## Films with (010) faces: calculated surface energy and ionisation energy

Using VASP with PBE, I calculated the surface energy and ionisation energy of 9 films with (010) faces, as listed below.

| crystal | crystal structure | film | surface energy (J/m²) | ionisation energy (eV) |
|---|---|---|---|---|
| AlInO3(010) | Cc | 6.1 Å | 1.15 | 6.40 |
| AlAuC2N4(010) | C2/m | 7.9 Å | 0.10 | 5.66 |
| Ag4GeCS6(010) | Cm | 11.8 Å | 0.05 | 5.46 |
| Si2GeC(010) | Cm | 6.9 Å | 1.00 | 4.95 |
| GaInAsP(010) | Pmc2_1 | 7.2 Å | 0.45 | 4.87 |
| AlGaInBSb4(010) | Cm | 10.7 Å | 0.25 | 4.68 |
| ZrP2(010) | Pnma | 5.3 Å | 1.17 | 4.19 |
| ZrO2(010) | P2_1/c | 5.2 Å | 2.14 | 3.87 |
| Y2ScInN4(010) | Cm | 8.4 Å | 2.01 | 3.44 |

The lowest surface energy belonged to Ag4GeCS6(010) (0.05 J/m²) and the highest surface energy to ZrO2(010) (2.14 J/m²). The surface energy and the ionisation energy tended to move in opposite directions: where the surface energy was higher, the ionisation energy was mostly lower. One exception was AlInO3(010): its surface energy was higher than that of AlGaInBSb4(010) (1.15 J/m² against 0.25 J/m²), yet its ionisation energy was higher (6.40 eV against 4.68 eV).